# Values of density and volume per atom obtained for crystals that contain gallium

Using UPET with PET-OMat-S+D3(BJ), the density and volume per atom were computed for 15 crystals that contain gallium. The table below summarises the results. The mean atomic mass given in the table was not a result of the calculations but followed from the chemical formula.

| crystal | mean atomic mass (u) | density (g/cm³) | volume per atom (Å³) |
|---|---|---|---|
| Al3GaRu2 (C2) | 59 | 7.1 | 13.7 |
| AlGaIn2N4 (P1) | 48 | 6.0 | 13.3 |
| Ga4BiSb3 (Pm) | 107 | 6.0 | 29.6 |
| GaAlN2 (P4/mmm) | 31 | 5.8 | 8.9 |
| GaInTeSe (P-6m2) | 98 | 5.5 | 29.5 |
| Ga5In3Te3Se5 (P3m1) | 92 | 5.4 | 28.2 |
| Ga2In2TeSe3 (P3m1) | 92 | 5.4 | 28.2 |
| Al2GaInN4 (P3m1) | 37 | 5.1 | 11.9 |
| GaIn3Se2S2 (P3m1) | 80 | 5.0 | 26.6 |
| SrAlGaSe4 (P4/nbm) | 71 | 4.5 | 26.1 |
| GaIn3S6 (P1) | 61 | 4.1 | 24.8 |
| Na2GaNiF7 (Imma) | 28 | 3.7 | 12.6 |
| GaCl3 (C2/m) | 44 | 3.1 | 23.3 |
| LiGaS2 (R3m) | 35 | 3.0 | 19.4 |
| Al2GaP3 (Imm2) | 36 | 3.0 | 20.2 |

The largest volume per atom in the table was that of Ga4BiSb3 (29.6 Å³), and the smallest was that of GaAlN2 (8.9 Å³). The table showed a tendency for the mean atomic mass to be higher in crystals where the volume per atom was larger. This tendency did not hold for Al2GaP3 and AlGaIn2N4. Although Al2GaP3 had the larger volume per atom (20.2 Å³ against 13.3 Å³), its mean atomic mass of 36 u was lower than the 48 u of AlGaIn2N4. In the comparison of GaCl3 with Al3GaRu2, the tendency did not hold either. GaCl3 reached the larger volume per atom of the two (23.3 Å³ versus 13.7 Å³), yet its mean atomic mass (44 u) was lower than that of Al3GaRu2 (59 u). For the 3 crystals in the table that contain nitrogen, the volume per atom averaged 11.4 Å³. The remaining crystals averaged 23.5 Å³.